For 18 crystals that contain nitrogen, r2SCAN+D3(BJ) calculations in the unnamed code yield the volume per atom, density and band gap shown in the table.

| crystal | volume per atom (Å³) | density (g/cm³) | band gap (eV) |
|---|---|---|---|
| H7C14N2F (P-1) | 10.5 | 1.5 | 0.3 |
| H6C14SN2OF2 (P-1) | 11.0 | 1.7 | 0.4 |
| Al2InB3N6 (P-6m2) | 13.3 | 3.0 | 0.0 |
| AlN (R3m) | 10.3 | 3.3 | 4.5 |
| AlB3SbN3 (Pmm2) | 12.8 | 3.6 | 0.0 |
| Zr2TiSnN4Cl4 (Fmm2) | 18.9 | 4.0 | 1.7 |
| Sc2CN (P4/mmm) | 11.9 | 4.0 | 0.0 |
| MgGeN2 (P3m1) | 11.8 | 4.4 | 0.7 |
| YSc2AlN4 (I4/mmm) | 11.5 | 4.7 | 0.7 |
| Sc4GaN5 (R-3m) | 10.8 | 4.9 | 0.7 |
| Al2In2As3N (Amm2) | 21.5 | 5.1 | 0.0 |
| Sc2GaN3 (Immm) | 10.7 | 5.2 | 1.2 |
| InAlN2 (P3m1) | 12.8 | 5.5 | 1.4 |
| Ga7InN8 (P3m1) | 11.8 | 6.3 | 1.9 |
| InN (R3m) | 15.5 | 6.9 | 0.0 |
| Nb2CN (Pm) | 10.9 | 8.0 | 0.0 |
| MoN (WC type) | 10.0 | 9.2 | 0.0 |
| MoN (P6_3mc) | 9.9 | 9.2 | 0.0 |

The density gives no useful indication of the band gap here.